**Calculated minimum direct gap, formation energy and volume per atom for crystals that contain iodine**

The table lists minimum direct gap, formation energy and volume per atom for 10 crystals that contain iodine. All values were calculated with rev-vdW-DF2 in CP2K.

```
crystal	minimum direct gap (eV)	formation energy (eV/atom)	volume per atom (Å³)
Ag2PbAsI (P3m1)	0.8	-0.17	28.699
Hg2ICl (I4mm)	2.2	-0.53	32.597
HgAsI2N (Amm2)	1.3	0.16	32.926
Hg2IBr (I4mm)	1.9	-0.50	33.778
AsI3 (P-31m)	1.9	-0.53	38.129
ScI3 (P-31m)	2.0	-1.62	38.143
SbI3 (P-31m)	1.8	-0.67	42.285
YI3 (P-31m)	2.7	-1.78	42.306
BiI3 (P-31m)	2.2	-0.80	44.022
PbI2 (P3m1)	2.2	-1.02	44.196
```

The formation energy and the volume per atom tend to move in opposite directions. Crystals with a higher formation energy mostly have a smaller volume per atom. The trend fails for BiI3 and ScI3. By formation energy, BiI3 is ahead: -0.80 eV/atom against -1.62 eV/atom. By volume per atom, the result is larger for BiI3: 44.022 Å³ against 38.143 Å³. Along AsI3 38.129 Å³, SbI3 42.285 Å³, BiI3 44.022 Å³, one element moves down a group. The volume per atom goes up without a break.